The entries in the table are the bulk modulus and Young's modulus of 12 crystals of space group Amm2, computed with PBE in the unnamed plane-wave code.

```
crystal      bulk modulus (GPa)  Young's modulus (GPa)
Ta6CN5                    299.9                  450.1
ScNb2VB4                  218.2                  407.4
WMoSi3Ge                  199.7                  401.2
Ti3Co2NiSi3               181.8                  257.6
MgZnSi4O10                172.2                  210.2
Ti3CoPd2Ge3               154.7                  171.3
TaAlPb2O6                 143.7                  154.3
CaZrSi2                    87.2                  149.2
Si5Sn                      74.8                  114.5
ZrTi3O8                    46.9                   83.3
BaCa3Zn2N4                 65.8                   77.2
Rb3KNiHgO4                 24.3                   31.2
```

The Young's modulus and the bulk modulus go roughly hand in hand: a higher Young's modulus usually comes with a higher bulk modulus. ZrTi3O8 and BaCa3Zn2N4 go against this trend. ZrTi3O8 has the higher Young's modulus of the two (83.3 GPa against 77.2 GPa), yet its bulk modulus, 46.9 GPa, is lower than that of BaCa3Zn2N4, 65.8 GPa. The bulk modulus ranges from 24.3 GPa for Rb3KNiHgO4 to 299.9 GPa for Ta6CN5.